Crystals that contain gallium: calculated band gap and formation energy

This table records the calculated band gap and formation energy for 17 crystals that contain gallium. All calculations were done with PBEsol+D3(BJ) in SIESTA.

| crystal | structure | band gap (eV) | formation energy (eV/atom) |
|---|---|---|---|
| Ga3AsPN | Imm2 | 0.0 | −0.27 |
| GaInH6N2F6 | Cm | 4.7 | −1.69 |
| GaCuTe2 | I-42d | 0.5 | −0.07 |
| Ga3AlAs4 | P-43m | 1.0 | −0.31 |
| Al3GaIn2N6 | Cm | 1.6 | −1.01 |
| Ga4Sb2AsP | Pm | 0.3 | −0.17 |
| Ga2SeS | P-6m2 | 1.1 | −0.65 |
| AlGa3P2N2 | Cmm2 | 0.0 | −0.47 |
| Ga4SbAs2P | Amm2 | 0.0 | −0.20 |
| Ga2O3 | R-3c | 2.6 | −2.02 |
| Ga3As2P | Imm2 | 1.1 | −0.31 |
| GaCuS2 | I-42d | 1.2 | −0.72 |
| AlGaInN3 | Cm | 1.4 | −0.87 |
| Ga2In2TeSe3 | Pm | 0.2 | −0.42 |
| Al3GaO6 | R3 | 4.7 | −2.98 |
| Ga5As2P3 | R3m | 1.2 | −0.32 |
| Ga4TeSeS2 | P3m1 | 0.2 | −0.54 |

- We compared the 6 crystals that contain phosphorus with the rest: their mean band gap was 0.4 eV, compared with 1.7 eV for the others.
- On the whole, the band gap was smaller where the formation energy was higher, although the tendency was not strict.
- The tendency did not hold for GaCuTe2 and AlGa3P2N2. Although the formation energy of GaCuTe2 was higher (−0.07 eV/atom, compared with −0.47 eV/atom), its band gap came out larger (0.5 eV, compared with 0.0 eV).